### Films that contain titanium: mean nearest-neighbour distance, surface energy and work function

Here, 8 films that contain titanium are listed with their mean nearest-neighbour distance, surface energy and work function. Each value was computed with PBEsol in the unnamed code.

```
crystal,crystal structure,film,mean nearest-neighbour distance (Å),surface energy (J/m²),work function (eV)
Ti3Cr2N5(100),C2/m,8.5 Å,1.929,2.69,3.667
ZrTi2N3(10-10),P-3m1,5.3 Å,1.943,2.98,4.104
Ti2N(100),I4_1/amd,10.3 Å,2.022,2.12,3.331
TiSi(001),Pnma,7.4 Å,2.442,2.71,4.118
TiTaSi2(010),Pmc2_1,10.0 Å,2.460,2.75,4.245
Ti3In3Ir2(10-10),P-62m,12.6 Å,2.651,1.99,4.229
Ti3Al2Mo(11-20),P-3m1,8.9 Å,2.655,2.32,4.597
Ti3Ga(0001),P6_3/mmc,16.1 Å,2.748,2.17,4.181
```

Most crystals with a larger work function also show a larger mean nearest-neighbour distance. This does not have to hold for every pair. One exception can be seen when TiTaSi2(010) is compared with Ti3Ga(0001). TiTaSi2(010) has the larger work function, 4.245 eV against 4.181 eV. But its mean nearest-neighbour distance is smaller, 2.460 Å against 2.748 Å.

A similar work function does not mean a similar mean nearest-neighbour distance. ZrTi2N3(10-10) and TiSi(001) show this with a work function of 4.104 eV and 4.118 eV, but a mean nearest-neighbour distance of 1.943 Å and 2.442 Å. Ti3Ga(0001) has a mean nearest-neighbour distance of 2.748 Å. This is the largest mean nearest-neighbour distance in the table. Ti3Cr2N5(100) has the smallest mean nearest-neighbour distance, at 1.929 Å.